### Tabulated longitudinal speed of sound, formation energy and shear modulus of crystals that contain selenium

Calculations with PET-MAD-S 1.6 in UPET provided the longitudinal speed of sound, formation energy and shear modulus of 10 crystals that contain selenium, which are listed in the table below.

| crystal | longitudinal speed of sound (km/s) | formation energy (eV/atom) | shear modulus (GPa) |
|---|---|---|---|
| Ca3SnSe4 (Pm-3m) | 4.73 | −1.85 | 33 |
| Mg2Zn3SeS4 (I-4m2) | 5.35 | −1.23 | 27 |
| Mg2Cd4Se3S3 (P3m1) | 4.16 | −1.04 | 16 |
| BeSe (zinc blende) | 5.97 | −0.94 | 56 |
| V2SeS (Imm2) | 6.42 | −0.73 | 79 |
| In4Se5S (P1) | 2.90 | −0.70 | 13 |
| Pb4SeS3 (Pmmm) | 3.41 | −0.70 | 26 |
| ZnAg2SnSe3S (Cm) | 3.62 | −0.45 | 15 |
| Cd2Sn2Te3Se (C2/m) | 3.36 | −0.39 | 22 |
| Cd2Hg6Te6SeS (R3m) | 2.81 | −0.31 | 12 |

A crystal with a higher shear modulus usually also has a higher longitudinal speed of sound, with some exceptions. The comparison of Pb4SeS3 with Mg2Cd4Se3S3 departs from the trend: the shear modulus is 26 GPa for Pb4SeS3 and 16 GPa for Mg2Cd4Se3S3, but the longitudinal speed of sound is 3.41 km/s and 4.16 km/s, so Pb4SeS3 has the lower value. With 79 GPa, the shear modulus of V2SeS is the highest in the table. That of Cd2Hg6Te6SeS, 12 GPa, is the lowest.